For 6 crystals of space group P-62m that contain arsenic, volume per atom, formation energy, density of states near the Fermi level and density were calculated with r2SCAN in VASP and are given in the table.

| crystal | volume per atom (Å³) | formation energy (eV/atom) | DOS within 0.2 eV of the Fermi level (states/eV per atom) | density (g/cm³) |
|---|---|---|---|---|
| MnFeAs | 13.1 | -0.2284 | 0.4 | 7.844 |
| CoRhAs | 13.9 | -0.1631 | 0.6 | 9.435 |
| CuRhAs | 14.3 | -0.2078 | 0.4 | 9.327 |
| Hf3Cu4As2 | 15.3 | -0.5239 | 0.3 | 11.331 |
| Pd2As | 15.7 | -0.3683 | 0.5 | 10.167 |
| ZrRuAs | 16.4 | -0.9549 | 0.6 | 9.002 |

On the whole, a higher formation energy went with a smaller volume per atom in this table. The comparison of CoRhAs with MnFeAs ran the other way. With -0.1631 eV/atom against -0.2284 eV/atom, CoRhAs had the higher formation energy, yet its volume per atom of 13.9 Å³ was larger than the 13.1 Å³ of MnFeAs.